The table below lists Young's modulus and bulk modulus for 16 crystals that contain oxygen. All values are calculated, using PBEsol in VASP 6.6.1.

| crystal | structure | Young's modulus (GPa) | bulk modulus (GPa) |
|---|---|---|---|
| ZrGe2O6 | P-31m | 301.6 | 225.9 |
| MgAl2O4 | Imma | 299.3 | 202.0 |
| Sr2HfTiO6 | Fm-3m | 267.1 | 180.9 |
| NaMoO2 | R-3m | 238.0 | 167.8 |
| SrCaZr2O6 | Cmmm | 234.9 | 156.7 |
| BaCaSn2O6 | Fm-3m | 231.7 | 156.1 |
| Ca2ZrSnO6 | P4/mmm | 220.8 | 164.9 |
| CdAl2O4 | Imma | 218.3 | 190.1 |
| SiGePb2O8 | Cmm2 | 203.1 | 178.3 |
| Ba2FeTeO6 | Fm-3m | 190.3 | 143.5 |
| Tl2MoO6 | P-31m | 150.7 | 163.1 |
| BiO2 | fluorite | 135.3 | 152.8 |
| Ca3SnO | Pm-3m | 117.5 | 60.0 |
| ZnO | P4_2/mnm | 89.8 | 132.5 |
| NaLi3O2 | Pn-3m | 42.2 | 70.9 |
| K3NaSe2O6 | P-3 | 36.5 | 29.9 |

There is a rough trend. A higher Young's modulus mostly comes with a higher bulk modulus. SiGePb2O8 and SrCaZr2O6 are a counterexample. With 234.9 GPa against 203.1 GPa, SrCaZr2O6 has the higher Young's modulus. But its bulk modulus is lower: 156.7 GPa, against 178.3 GPa for SiGePb2O8.

Another case is NaMoO2 against CdAl2O4. With 238.0 GPa against 218.3 GPa, NaMoO2 has the higher Young's modulus. Even so, its bulk modulus is lower: 167.8 GPa for NaMoO2 and 190.1 GPa for CdAl2O4. For Young's modulus, ZrGe2O6 is at the top with 301.6 GPa. K3NaSe2O6 is at the bottom with 36.5 GPa.